**Crystals of space group P3m1 that contain selenium: calculated volume per atom and density of states near the Fermi level**

We calculate the volume per atom and density of states near the Fermi level of 14 crystals of space group P3m1 that contain selenium with LDA, using SIESTA, and collect the results in the table below.

| crystal | volume per atom (Å³) | DOS within 0.2 eV of the Fermi level (states/eV per atom) |
|---|---|---|
| Li2Ga2TeSe3 | 22.39 | 0.6 |
| TiNbSeS3 | 18.60 | 0.5 |
| TaMoTe2Se2 | 22.44 | 0.5 |
| Al2CuGeSe5 | 19.56 | 0.4 |
| Nb2Se3S | 20.47 | 0.9 |
| HfTeSe | 25.67 | 0.2 |
| ReMoSe3S | 18.80 | 0.6 |
| VMoSeS3 | 17.18 | 0.4 |
| VSnSeS3 | 19.46 | 0.5 |
| Mo3Se2S4 | 17.52 | 0.4 |
| TaWTeSe3 | 21.22 | 0.6 |
| PdTeSe | 21.45 | 0.5 |
| NbMoSe3S | 19.48 | 0.5 |
| GePbSeC | 19.19 | 0.3 |

Knowing the density of states near the Fermi level of a crystal here tells you little about its volume per atom. HfTeSe has the largest volume per atom in the table, 25.67 Å³, and VMoSeS3 has the smallest, 17.18 Å³. Split the table into the 5 crystals that contain tellurium and the rest. The mean volume per atom is 22.63 Å³ in the first group and 18.92 Å³ in the second.

Keep in mind that the calculations say nothing about whether each crystal can actually be made, and some exist only on paper.